Computed minimum direct gaps: crystals of three elements

For this exercise we took 15 crystals of three elements and calculated their minimum direct gaps with HSE06@PBE, using GPAW. The results are in the table. We did not relax the structures in this step. They had already been relaxed with PBEsol. The mean atomic mass depended only on the formula, so it was not part of the calculated results.

| crystal | structure | mean atomic mass (u) | minimum direct gap (eV) |
|---|---|---|---|
| NaBH4 | Cmcm | 6 | 7.85 |
| Si3SnO8 | R3m | 28 | 5.16 |
| GaAlN2 | R-3m | 31 | 4.17 |
| Zn2SiO4 | spinel | 32 | 4.54 |
| LuPO4 | P2_1/c | 45 | 7.71 |
| SrZnO2 | Pnma | 46 | 3.97 |
| Al2BAs3 | Imm2 | 48 | 1.74 |
| GaInN2 | R-3m | 53 | 1.66 |
| Ga2PbO4 | Ama2 | 59 | 4.77 |
| Sn4SeS7 | R3m | 65 | 1.68 |
| Ga3As2P | I-4m2 | 65 | 1.71 |
| RbLaS2 | R-3m | 72 | 3.82 |
| CsK3Se6 | Cm | 72 | 1.56 |
| BaTeSe | Cc | 115 | 1.14 |
| Ag2HgI4 | P-42m | 132 | 2.01 |

Next we compared the minimum direct gap with the mean atomic mass. Crystals with a larger minimum direct gap mostly had a lower mean atomic mass, though not in every case. The trend breaks for RbLaS2 and GaInN2. Although the minimum direct gap of RbLaS2 is larger (3.82 eV, compared with 1.66 eV for GaInN2), the mean atomic mass of RbLaS2 is higher (72 u, compared with 53 u). The tendency did not hold for Ga2PbO4 and SrZnO2 either. Although Ga2PbO4 had a larger minimum direct gap (4.77 eV, compared with 3.97 eV for SrZnO2), its mean atomic mass (59 u) was higher than that of SrZnO2 (46 u).